## Calculated maximum gap near the Fermi level, change in volume per atom and distance to the site's neighbours of point defects in crystals that contain molybdenum

This table covers 9 point defects in crystals that contain molybdenum. For each one it gives the maximum gap near the Fermi level, change in volume per atom and distance to the site's neighbours. We calculated these with GFN1-xTB, using tblite.

```
crystal     crystal structure                                                                defect  max. gap near the Fermi level (eV)  change in volume (%)  mean distance to neighbours (Å)
WMo3S8                     Cm                                                              12.5% Cl                               0.329                 4.924                            2.804
WMoSe4                  P-6m2                                             I-doped, cell of 24 atoms                               0.790                 2.690                            2.878
MoS2                 P6_3/mmc  As-doped, +1.5% biaxial strain in the (0001) plane, cell of 24 atoms                               0.908                -0.774                            2.622
MoSeS                   P-3m1    Re-doped, −3% biaxial strain in the (0001) plane, cell of 24 atoms                               0.476                -0.926                            2.515
MoSe2                P6_3/mmc                       6.25% P, −3% biaxial strain in the (0001) plane                               0.460                -1.528                            2.566
WMoSe3S                Pmn2_1                                                               8.33% P                               0.649                -1.929                            2.502
Mo2SeS3                    Cm                                                              12.5% Ta                               0.967                -2.166                            2.476
W2Mo2Se3S5                 Cm                                            Cr-doped, cell of 24 atoms                               0.638                -2.710                            2.366
Mo4Se5S3                   Pm                                                                10% As                               0.596                -3.669                            2.620
```

- Crystals with a larger change in volume per atom mostly have a larger distance to the site's neighbours as well. This is a trend, not a strict rule.
- WMoSe3S with 8.33% P and Mo4Se5S3 with 10% As go against this trend. The change in volume per atom of WMoSe3S with 8.33% P is larger (-1.929 % against -3.669 %). But its distance to the site's neighbours is smaller (2.502 Å against 2.620 Å).
- In the table, the change in volume per atom ranges from -3.669 % for Mo4Se5S3 with 10% As to 4.924 % for WMo3S8 with 12.5% Cl. So WMo3S8 with 12.5% Cl has the largest change in volume per atom and Mo4Se5S3 with 10% As the smallest change in volume per atom.